**Project table of crystals that contain silver with maximum zone-centre phonon frequency without LO shift, density and mean nearest-neighbour distance**

This table holds the maximum zone-centre phonon frequency without LO shift, density and mean nearest-neighbour distance for 8 crystals that contain silver. None of it is measured: the numbers were computed with SevenNet-0, using SevenNet 0.13.0.

```
crystal,structure,"max. phonon at Γ, no LO shift (cm⁻¹)",density (g/cm³),mean nearest-neighbour distance (Å)
AgAuPt2,Pmm2,165.7,17.299,2.82
NiAg2Pt,P3m1,232.8,12.522,2.68
AgP2,P2_1/c,345.1,4.987,2.30
ZnAg2GeS4,I-42m,326.4,4.520,2.36
Ni3Ag3Sn2,Pmm2,215.1,9.489,2.71
MgAg4Sn,F-43m,243.3,7.754,2.95
LiAg5F6,P-3m1,333.0,6.466,2.41
NaAgSn,P6_3/mmc,217.9,6.176,2.96
```

Crystals with a higher density tend to have a lower maximum zone-centre phonon frequency without LO shift, though this is a tendency and not a strict rule. Take MgAg4Sn (density 7.754 g/cm³, maximum zone-centre phonon frequency without LO shift 243.3 cm⁻¹) and NaAgSn (density 6.176 g/cm³, maximum zone-centre phonon frequency without LO shift 217.9 cm⁻¹). The first has the higher density, but its maximum zone-centre phonon frequency without LO shift is higher, which goes against the trend. The highest maximum zone-centre phonon frequency without LO shift belongs to AgP2, with 345.1 cm⁻¹, and the lowest maximum zone-centre phonon frequency without LO shift to AgAuPt2, with 165.7 cm⁻¹.